Density of states near the Fermi level, formation energy and mean nearest-neighbour distance across a set of crystals of four elements

The 13 crystals of four elements in the following table are characterised by their density of states near the Fermi level, formation energy and mean nearest-neighbour distance, each value being the result of a calculation with PBEsol in VASP 6.6.1.

\begin{tabular}{lrrrr}
\hline
crystal & structure & DOS within 0.2 eV of the Fermi level (states/eV per atom) & formation energy (eV/atom) & mean nearest-neighbour distance (Å) \\
\hline
Cs2TlAgCl6 & P4/mmm & 0.13 & -1.2596 & 2.8104 \\
La2TiMoN4 & P-6m2 & 0.26 & -1.1838 & 2.2388 \\
CaTi2PbS6 & P4/mmm & 0.29 & -1.1186 & 2.5347 \\
Ti2WMoSi4 & Pmm2 & 0.43 & -0.4204 & 2.5988 \\
CoNiAs2O6 & P4mm & 0.43 & -0.7618 & 1.8904 \\
Ti2Al2CN & Imm2 & 0.47 & -0.5938 & 2.0361 \\
LiNi3Cu3Sn & Amm2 & 0.49 & -0.0621 & 2.5042 \\
CrRhS2O2 & Cmmm & 0.50 & -0.8874 & 2.0656 \\
Ca2HfMnBi4 & P-4m2 & 0.51 & -0.3533 & 3.0523 \\
MnWAsP & P3m1 & 0.57 & -0.3068 & 2.3610 \\
Fe2CoNi3Pt2 & Pmmm & 0.68 & -0.1468 & 2.5491 \\
Mn2CoCuGe2 & P-6m2 & 0.70 & -0.1068 & 2.4011 \\
ScV2IN2 & P-6m2 & 0.70 & -0.8966 & 2.1350 \\
\hline
\end{tabular}

As far as this set of crystals is concerned, the mean nearest-neighbour distance gives no clear indication of the formation energy. Among these crystals the mean nearest-neighbour distance is largest for Ca2HfMnBi4, at 3.0523 Å, and smallest for CoNiAs2O6, at 1.8904 Å.